**Crystals that contain tungsten: density, elastic constant C12 and Debye temperature**

We calculated density, elastic constant C12 and Debye temperature for 10 crystals that contain tungsten with PET-OMAD-S, using UPET 0.3.1, and put the results in the table below.

\begin{tabular}{lrrr}
\hline
crystal & density (g/cm³) & C12 (GPa) & elastic Debye temperature (K) \\
\hline
Ta3W2C5 (I4/mmm) & 15.1 & 298.95 & 473.39 \\
ZrW3N4 (Pm-3m) & 14.0 & 234.38 & 440.01 \\
WSiN2 (P3m1) & 9.6 & 226.65 & 573.26 \\
Ta5W4Mo (P4/mmm) & 17.5 & 188.30 & 241.25 \\
AlWCN (P3m1) & 8.4 & 176.48 & 367.02 \\
ZrCu2WO6 (R-3) & 7.4 & 176.17 & 464.85 \\
NbW (Fd-3m) & 13.9 & 167.68 & 288.79 \\
VWSi2Ge2 (P4/mmm) & 8.8 & 122.69 & 542.55 \\
BaWMoPbO8 (I-4) & 6.7 & 63.90 & 239.85 \\
WTeS (F-43m) & 8.7 & 54.71 & 198.36 \\
\hline
\end{tabular}

There's a general trend here: the higher the density, the higher the elastic constant C12, more or less. It doesn't hold for Ta5W4Mo compared with ZrW3N4. Its density is higher (17.5 g/cm³ against 14.0 g/cm³), yet its elastic constant C12, at 188.30 GPa, is lower than that of ZrW3N4, at 234.38 GPa. Of all the crystals listed, Ta5W4Mo comes out with the highest density, 17.5 g/cm³, while BaWMoPbO8 has the lowest, 6.7 g/cm³.